### Summary of effective hole mass and effective electron mass for crystals that contain tin

Below are the effective hole mass and effective electron mass of 10 crystals that contain tin, as calculated using mBJ in VASP. Structural relaxation was carried out separately, with r2SCAN, prior to these calculations.

```json
[
  {"crystal": "CdSnAsP", "structure": "Cc", "hole mass (mₑ)": 0.2, "electron mass (mₑ)": 0.07},
  {"crystal": "SnS", "structure": "Cmcm", "hole mass (mₑ)": 0.2, "electron mass (mₑ)": 0.27},
  {"crystal": "Si5Sn", "structure": "P2_1/m", "hole mass (mₑ)": 0.3, "electron mass (mₑ)": 0.30},
  {"crystal": "ZrHfSn2S8", "structure": "C2/m", "hole mass (mₑ)": 0.9, "electron mass (mₑ)": 0.33},
  {"crystal": "Hf2GeSnO8", "structure": "Cmmm", "hole mass (mₑ)": 2.1, "electron mass (mₑ)": 0.41},
  {"crystal": "Li2CdSnS4", "structure": "Pmn2_1", "hole mass (mₑ)": 0.9, "electron mass (mₑ)": 0.42},
  {"crystal": "SrAl2SnO6", "structure": "R32", "hole mass (mₑ)": 2.3, "electron mass (mₑ)": 0.42},
  {"crystal": "Ca3HfSnO7", "structure": "I4mm", "hole mass (mₑ)": 1.7, "electron mass (mₑ)": 0.58},
  {"crystal": "K2SnPbF6", "structure": "P4/mmm", "hole mass (mₑ)": 0.4, "electron mass (mₑ)": 0.60},
  {"crystal": "Sc2SnPbO6", "structure": "R3", "hole mass (mₑ)": 3.3, "electron mass (mₑ)": 0.94}
]
```

Of the crystals listed, Sc2SnPbO6 has the largest effective electron mass (0.94 mₑ) and CdSnAsP the smallest (0.07 mₑ). On the whole, crystals with a larger effective electron mass also have a larger effective hole mass. K2SnPbF6 and Hf2GeSnO8 are an exception: the effective electron mass of K2SnPbF6 is larger (0.60 mₑ against 0.41 mₑ), but its effective hole mass of 0.4 mₑ is smaller than that of Hf2GeSnO8 (2.1 mₑ). The 4 crystals that contain oxygen have a mean effective electron mass of 0.59 mₑ, against 0.33 mₑ for the remainder.